### Calculated phonon-limited hole mobility at 300 K, effective hole mass and volume per atom of crystals that contain phosphorus

For 12 crystals that contain phosphorus, the phonon-limited hole mobility at 300 K, effective hole mass and volume per atom were calculated with r2SCAN, using VASP 6.6.1. The results are gathered in the table below. The mobility also draws on other calculations: HSE06 bands from VASP, and GGA electron–phonon couplings from Quantum ESPRESSO. These results do not establish that each crystal can be made. A few of them exist only as entries on paper.

| crystal | structure | hole mobility at 300 K (cm²/(V s)) | hole mass (mₑ) | volume per atom (Å³) |
|---|---|---|---|---|
| Al3AsP2 | I-4m2 | 150.6 | 0.331 | 21.246 |
| Ga3AsP2 | I-4m2 | 341.2 | 0.194 | 21.049 |
| Ba2AuP | Heusler | 97.5 | 0.266 | 30.541 |
| Ga2BP3 | I-4m2 | 616.8 | 0.243 | 17.144 |
| Ga2AsP | R3m | 466.6 | 0.175 | 21.474 |
| BP | zinc blende | 1108.8 | 0.267 | 11.635 |
| AlB2SbP2 | P3m1 | 964.1 | 0.277 | 16.809 |
| In3AsP2 | I-4m2 | 216.4 | 0.120 | 26.623 |
| In2BP3 | I-4m2 | 275.8 | 0.194 | 20.397 |
| Al2BAsP2 | P3m1 | 234.5 | 0.322 | 18.337 |
| AlB2AsP2 | I-4m2 | 1034.3 | 0.288 | 15.098 |
| AlGeP | P3m1 | 499.8 | 0.181 | 21.331 |

- Crystals with a larger volume per atom tend to have a lower phonon-limited hole mobility at 300 K.
- An exception is AlGeP. Its volume per atom (21.331 Å³) is larger than that of Al2BAsP2 (18.337 Å³), while its phonon-limited hole mobility at 300 K (499.8 cm²/(V s)) is higher than that of Al2BAsP2 (234.5 cm²/(V s)).
- Likewise, Ga2AsP has a larger volume per atom than Al3AsP2 (21.474 Å³ and 21.246 Å³), and still its phonon-limited hole mobility at 300 K is higher, at 466.6 cm²/(V s) for Ga2AsP and 150.6 cm²/(V s) for Al3AsP2.
- In Al3AsP2 150.6 cm²/(V s), Ga3AsP2 341.2 cm²/(V s), In3AsP2 216.4 cm²/(V s), where only one element changes down a group, we might expect a steady trend in the phonon-limited hole mobility at 300 K, but there is none.